# Crystals of space group P6_3mc: mean nearest-neighbour distance and birefringence

This screening covers 7 crystals of space group P6_3mc. For each crystal, the mean nearest-neighbour distance and birefringence were computed at the PBE+D3(BJ) level using VASP 6.6.1.

```
crystal  mean nearest-neighbour distance (Å)  birefringence, extraordinary less ordinary index
YTeCl                                   2.85                                            −0.369
Al2SeS                                  2.38                                            −0.335
CdBr2                                   2.80                                            −0.166
CdCl2                                   2.65                                            −0.163
CdI2                                    3.00                                            −0.160
MgI2                                    2.91                                            −0.118
CaI2                                    3.12                                            −0.069
```

- Crystals with a higher birefringence tend to have a larger mean nearest-neighbour distance. The trend is not strict.
- Compare CdCl2 with YTeCl. The birefringence is -0.163 for CdCl2 and -0.369 for YTeCl. The mean nearest-neighbour distance, however, is 2.65 Å for CdCl2 and 2.85 Å for YTeCl, so that of CdCl2 is smaller.
- Of all crystals listed, CaI2 has the largest mean nearest-neighbour distance (3.12 Å). Al2SeS has the smallest mean nearest-neighbour distance (2.38 Å).
- The series CdCl2 2.65 Å, CdBr2 2.80 Å, CdI2 3.00 Å differs only in one element, taken from successive rows of one group. Each step down the group raises the mean nearest-neighbour distance.